# Calculated distance to the site's neighbours and change in volume per atom of zinc-doped crystals

Table 1 lists the distance to the site's neighbours and change in volume per atom of 12 zinc-doped crystals, calculated at the PBEsol level with the unnamed code.

```
crystal      crystal structure                      defect  mean distance to neighbours (Å)  change in volume (%)
SrTiO3        cubic perovskite  Zn-doped, cell of 40 atoms                           2.0017                  0.50
Ga6P5N                      Cm  Zn-doped, cell of 36 atoms                           2.1116                 -0.33
In2CuO4                 spinel  Zn-doped, cell of 28 atoms                           2.1186                 -2.45
AlCu2BS4                   I-4  Zn-doped, cell of 32 atoms                           2.2883                  0.14
Al4Ga2As3P3               P3m1  Zn-doped, cell of 48 atoms                           2.3817                 -0.20
AlIn6Sb4P3                 R3m  Zn-doped, cell of 42 atoms                           2.5170                 -1.42
TaAl5Rh4                P4/mmm  Zn-doped, cell of 40 atoms                           2.5800                 -0.06
AlGa2InSe6                  R3  Zn-doped, cell of 30 atoms                           2.5991                 -0.13
AlPd                     P2_13  Zn-doped, cell of 32 atoms                           2.6257                 -0.04
BaMgAgGe2                I-4m2  Zn-doped, cell of 45 atoms                           2.6828                  0.07
GaTe                 rock salt  Zn-doped, cell of 54 atoms                           2.8587                 -0.39
La3Co4Sn13               Pm-3n  Zn-doped, cell of 40 atoms                           3.2171                 -0.70
```

No clear relation between distance to the site's neighbours and change in volume per atom is apparent in this table. Although their distances to the site's neighbours are almost equal, 2.1116 Å for Zn-doped Ga6P5N and 2.1186 Å for Zn-doped In2CuO4, the changes in volume per atom differ markedly: -0.33 % against -2.45 %.